### Table of effective electron mass and mean nearest-neighbour distance for crystals of space group Pm

This table contains 16 crystals of space group Pm together with their effective electron mass and mean nearest-neighbour distance, each calculated with PBE+D3(BJ) as implemented in GPAW.

```
crystal         electron mass (mₑ)  mean nearest-neighbour distance (Å)
Sc3SbTe3Se3                   0.85                                2.733
TaReS4                        0.65                                2.401
W3MoTe2Se4S2                  0.55                                2.501
WMoTe2Se2                     0.55                                2.608
Mo4Te3Se2S3                   0.55                                2.494
ZrPtSe2S2                     0.51                                2.487
HfPtSe2S2                     0.49                                2.483
Al5Ga3Te3Se3S2                0.48                                2.464
GeSnSeS3                      0.47                                2.488
W2Mo2Te3Se4S                  0.46                                2.543
Mg2CdHgI8                     0.37                                2.768
As4Se3SI4                     0.24                                2.600
ScSb3Te5Se                    0.24                                2.877
Al3GaIn4Se4S4                 0.17                                2.478
AlGa3In4Se4S4                 0.14                                2.478
GaInSe2                       0.09                                2.551
```

In this set of crystals, the effective electron mass does not follow the mean nearest-neighbour distance in any clear way. With mean nearest-neighbour distance values of 2.487 Å and 2.478 Å, ZrPtSe2S2 and AlGa3In4Se4S4 are nearly identical in this respect, yet their effective electron mass values, 0.51 mₑ and 0.14 mₑ, differ clearly. Among the listed crystals, the effective electron mass is largest for Sc3SbTe3Se3 (0.85 mₑ) and smallest for GaInSe2 (0.09 mₑ).